For 6 crystals that contain oxygen we compute the density, minimum optical phonon frequency and Young's modulus with WC in SIESTA. The table gives the values. The column for the mean atomic mass follows from each formula and needs no calculation.

```
crystal    structure  density (g/cm³)  mean atomic mass (u)  min. optical phonon at Γ (cm⁻¹)  Young's modulus (GPa)
Y2AuO4        I4/mmm            7.761                    63                             -161                   92.7
BaAu2O2     I4_1/amd           10.031                   113                               40                   49.6
Sn2SeO3         R-3m            5.823                    61                               58                  106.1
BaTi2SnO6       Amm2            5.792                    45                               69                  148.6
Ti2N2O        I4/mmm            3.300                    28                              194                  117.3
ScAlO3           R-3            3.963                    24                              235                  259.3
```

The largest value of the Young's modulus belongs to ScAlO3 (259.3 GPa) and the smallest to BaAu2O2 (49.6 GPa). The Young's modulus and the mean atomic mass tend to run in opposite directions: where the Young's modulus is higher, the mean atomic mass is usually lower. A comparison of BaTi2SnO6 and Ti2N2O runs against this tendency. BaTi2SnO6 has the higher Young's modulus of the two (148.6 GPa against 117.3 GPa), while its mean atomic mass (45 u) is higher than that of Ti2N2O (28 u).

The table reports phonon frequencies, and negative values in it denote imaginary frequencies. These indicate that the crystal is not stable in the structure we compute.